Below are 15 crystals that contain nitrogen with their longitudinal speed of sound, Young's modulus, volume per atom and density. All values were calculated in UPET at the PET-MAD-S 1.6+D3(BJ) level.

\begin{tabular}{lrrrrr}
\hline
crystal & structure & longitudinal speed of sound (km/s) & Young's modulus (GPa) & volume per atom (Å³) & density (g/cm³) \\
\hline
Si3N4 & Fd-3m & 12.6 & 608.23 & 8.15 & 4.1 \\
Sc2Al2GaN5 & C2/m & 9.7 & 412.17 & 9.60 & 4.9 \\
Sc2Al2InN5 & R-3m & 9.0 & 384.84 & 10.20 & 5.4 \\
Sc4AlGa3N8 & Cm & 8.9 & 364.63 & 10.05 & 5.5 \\
Sc3AlIn2N6 & Cm & 8.1 & 336.08 & 11.09 & 5.9 \\
Sc5In2N7 & C2/m & 8.2 & 333.49 & 11.53 & 5.7 \\
Sc5In3N8 & Cmm2 & 7.9 & 321.19 & 11.65 & 6.1 \\
GaN & wurtzite & 7.4 & 277.09 & 11.27 & 6.2 \\
Al3GaIn2N6 & P31m & 7.6 & 240.90 & 12.06 & 5.3 \\
AlGa3TlN5 & R3m & 6.5 & 228.80 & 12.14 & 7.0 \\
Ga3In2N5 & I-4m2 & 6.5 & 213.13 & 12.83 & 6.6 \\
Al3GaP2N2 & Cmc2\_1 & 8.2 & 185.74 & 14.75 & 3.4 \\
Sc2AlIn3N6 & Cm & 6.5 & 153.43 & 14.15 & 5.3 \\
InBPN & P3m1 & 6.4 & 148.36 & 13.70 & 5.2 \\
AlB2PN2 & Cm & 8.0 & 117.61 & 13.11 & 2.3 \\
\hline
\end{tabular}

Where the volume per atom is larger, the Young's modulus tends to be lower. The trend fails for Al3GaP2N2 and AlB2PN2. Although the volume per atom of Al3GaP2N2 is larger (14.75 Å³, against 13.11 Å³), its Young's modulus is higher, at 185.74 GPa against 117.61 GPa. Taking only the 3 crystals that contain phosphorus gives a mean Young's modulus of 150.57 GPa. All other entries give 322.83 GPa.